For 9 crystals of space group P6/mmm, the lattice parameter c, volume per atom and density were calculated at the optB88-vdW level in VASP 6.6.1. The results are tabulated below. The mean atomic mass column was taken from the formula, not from the calculations.

```
crystal	c (Å)	volume per atom (Å³)	mean atomic mass (u)	density (g/cm³)
Ti	2.82	16.79	47.9	4.7
KZn9Co2	3.76	17.81	62.1	5.8
KAl9Co2	3.86	17.71	33.3	3.1
KGa9Co2	3.86	17.75	65.4	6.1
LaNi5	3.97	14.28	72.1	8.4
KMg9Co2	4.07	23.58	31.3	2.2
BaAu2	4.12	28.37	177.1	10.4
KIn9Co2	4.27	24.11	99.2	6.8
LaPt5	4.45	19.11	185.7	16.1
```

As a rule, where the lattice parameter c was larger, the volume per atom was larger too. Against the tendency, LaNi5 shows a larger lattice parameter c than KZn9Co2 (3.97 Å vs. 3.76 Å), while its volume per atom is smaller (14.28 Å³ vs. 17.81 Å³). The volume per atom increased at every step down the group: KAl9Co2 17.71 Å³, KGa9Co2 17.75 Å³, KIn9Co2 24.11 Å³.